## Worked example: band gap, effective hole mass and electronic permittivity of crystals that contain oxygen

We start from 8 crystals that contain oxygen. For each of them the table gives the band gap, effective hole mass and electronic permittivity, calculated at the r2SCAN level with the unnamed plane-wave code.

\begin{tabular}{lrrrr}
\hline
crystal & structure & band gap (eV) & hole mass (mₑ) & electronic relative permittivity \\
\hline
YGaCO & P6\_3mc & 1.95 & 0.472 & 7.16 \\
TiO2 & Pbcn & 3.05 & 1.536 & 6.69 \\
Ba2TaAsO6 & Fm-3m & 2.61 & 0.324 & 5.74 \\
VAg3O4 & C2/c & 1.16 & 1.261 & 5.71 \\
Li2TaNbO6 & R-3 & 3.30 & 1.723 & 5.29 \\
ZrO2 & Pbcn & 4.86 & 2.096 & 4.70 \\
Li8S3O & Pm-3m & 3.55 & 0.811 & 3.53 \\
KBrO3 & R3m & 4.20 & 1.455 & 2.76 \\
\hline
\end{tabular}

Compare the band gap with the electronic permittivity: where the first is larger, the second is usually lower. Compare TiO2 with VAg3O4. Although TiO2 has the larger band gap of the two (3.05 eV against 1.16 eV), its electronic permittivity of 6.69 is higher than the 5.71 of VAg3O4. No crystal in the table exceeds YGaCO in electronic permittivity (7.16), and none falls below KBrO3 (2.76).